The table lists the minimum direct gap and electron affinity of 14 films with (001) faces that contain oxygen, calculated with LDA in CP2K.

```
crystal       crystal structure                     film  minimum direct gap (eV)  electron affinity (eV)
SnSO(001)                 P2_13                    5.7 Å                     0.42                   5.582
Ga2O3(001)                 C2/m                   11.4 Å                     1.15                   6.066
NaSbO2(001)                C2/c                    8.7 Å                     1.77                   3.191
Ti3SeO5(001)                  –  14 Å, Se at the surface                     1.79                   5.285
Ti2SeO3(001)                  –   9 Å, Se at the surface                     1.79                   5.147
TiO2(001)              I4_1/amd                    7.3 Å                     1.89                   4.951
AlGaO3(001)                C2/m                   11.1 Å                     1.94                   5.078
Ti2SO3(001)                   –    9 Å, S at the surface                     2.09                   5.332
KSClO3(001)                   –    7 Å, S at the surface                     2.19                   3.709
ZrSO(001)                 P2_13                    5.6 Å                     2.37                   3.464
CaMoO4(001)              I4_1/a                    8.5 Å                     3.24                   4.442
MgO(001)              rock salt                    4.2 Å                     3.69                   1.905
SiGeO4(001)              P2_1/c                    4.7 Å                     4.57                   3.847
KClO4(001)                    –    7 Å, O at the surface                     5.43                   2.080
```

Crystals with a larger electron affinity tend to have a smaller minimum direct gap. Ti2SO3(001) and NaSbO2(001) run against this tendency. The electron affinity of Ti2SO3(001) is larger (5.332 eV against 3.191 eV), yet its minimum direct gap is larger (2.09 eV against 1.77 eV).